# Crystals that contain tungsten: transverse speed of sound, maximum zone-centre phonon frequency without LO shift, shear modulus and volume per atom

Listed below are 12 crystals that contain tungsten with their transverse speed of sound, maximum zone-centre phonon frequency without LO shift, shear modulus and volume per atom, as computed with SevenNet-l3i5 in SevenNet.

```json
[
  {"crystal": "W2MoO9", "structure": "P-3m1", "transverse speed of sound (km/s)": 4.362, "max. phonon at Γ, no LO shift (cm⁻¹)": 994.4, "shear modulus (GPa)": 111, "volume per atom (Å³)": 14.36},
  {"crystal": "CoNiW2Si2", "structure": "R-3m", "transverse speed of sound (km/s)": 1.735, "max. phonon at Γ, no LO shift (cm⁻¹)": 378.8, "shear modulus (GPa)": 31, "volume per atom (Å³)": 14.64},
  {"crystal": "WMoSi2Ge2", "structure": "Cm", "transverse speed of sound (km/s)": 3.031, "max. phonon at Γ, no LO shift (cm⁻¹)": 424.0, "shear modulus (GPa)": 84, "volume per atom (Å³)": 14.52},
  {"crystal": "TaWCN", "structure": "Pmm2", "transverse speed of sound (km/s)": 3.075, "max. phonon at Γ, no LO shift (cm⁻¹)": 592.7, "shear modulus (GPa)": 143, "volume per atom (Å³)": 10.70},
  {"crystal": "WMoO6", "structure": "P2_1", "transverse speed of sound (km/s)": 3.005, "max. phonon at Γ, no LO shift (cm⁻¹)": 945.7, "shear modulus (GPa)": 49, "volume per atom (Å³)": 14.49},
  {"crystal": "VWN2", "structure": "Pmm2", "transverse speed of sound (km/s)": 2.945, "max. phonon at Γ, no LO shift (cm⁻¹)": 634.2, "shear modulus (GPa)": 97, "volume per atom (Å³)": 9.68},
  {"crystal": "HfWSiC", "structure": "R3m", "transverse speed of sound (km/s)": 2.298, "max. phonon at Γ, no LO shift (cm⁻¹)": 562.2, "shear modulus (GPa)": 62, "volume per atom (Å³)": 14.33},
  {"crystal": "TaW3Si5", "structure": "Cm", "transverse speed of sound (km/s)": 2.409, "max. phonon at Γ, no LO shift (cm⁻¹)": 445.4, "shear modulus (GPa)": 64, "volume per atom (Å³)": 14.71},
  {"crystal": "InW6Sn", "structure": "Pm-3", "transverse speed of sound (km/s)": 1.924, "max. phonon at Γ, no LO shift (cm⁻¹)": 220.2, "shear modulus (GPa)": 60, "volume per atom (Å³)": 17.04},
  {"crystal": "Nb7WCN5", "structure": "Amm2", "transverse speed of sound (km/s)": 3.200, "max. phonon at Γ, no LO shift (cm⁻¹)": 572.0, "shear modulus (GPa)": 91, "volume per atom (Å³)": 12.22},
  {"crystal": "Hf2TaWO8", "structure": "Cmm2", "transverse speed of sound (km/s)": 2.866, "max. phonon at Γ, no LO shift (cm⁻¹)": 748.9, "shear modulus (GPa)": 76, "volume per atom (Å³)": 12.65},
  {"crystal": "W2MoSi4Ge2", "structure": "Imm2", "transverse speed of sound (km/s)": 3.181, "max. phonon at Γ, no LO shift (cm⁻¹)": 429.9, "shear modulus (GPa)": 94, "volume per atom (Å³)": 14.26}
]
```

Where the shear modulus is higher, the transverse speed of sound is mostly higher too. Contrary to this tendency, the transverse speed of sound of TaW3Si5 (2.409 km/s) is lower than that of WMoO6 (3.005 km/s), even though the shear modulus of TaW3Si5 (64 GPa) is higher than that of WMoO6 (49 GPa).

In addition, TaWCN has a higher shear modulus than Nb7WCN5 (143 GPa and 91 GPa, respectively) but a lower transverse speed of sound (3.075 km/s and 3.200 km/s, respectively), which constitutes a further exception. For the 3 crystals that contain nitrogen, the shear modulus averages 110 GPa. The remaining crystals average 70 GPa.